We calculate the mean nearest-neighbour distance and band gap of 16 sheets that contain indium with PBE, using VASP, and collect the results below.

| crystal | mean nearest-neighbour distance (Å) | band gap (eV) |
|---|---|---|
| InBiTe2S | 2.899 | 0.581 |
| In2TeSeS | 2.740 | 0.000 |
| In3Te2S | 2.740 | 1.124 |
| ScInS3 | 2.472 | 1.198 |
| Na2Ga3InO6 | 1.941 | 0.803 |
| TaInPBr | 2.574 | 0.000 |
| AlGaIn4S6 | 2.421 | 1.833 |
| InBi3Te3Se3 | 2.897 | 0.748 |
| TaInPCl | 2.535 | 0.000 |
| InSb3Te6 | 3.011 | 0.309 |
| InAsS4 | 2.455 | 0.000 |
| In2GePbI2 | 3.040 | 0.000 |
| InSb3Te3Se2S | 2.828 | 0.616 |
| InAuS2 | 2.478 | 0.000 |
| InSbSe3 | 2.793 | 0.699 |
| NaGa3In2O6 | 1.969 | 0.000 |

The table shows no clear relation between the band gap and the mean nearest-neighbour distance.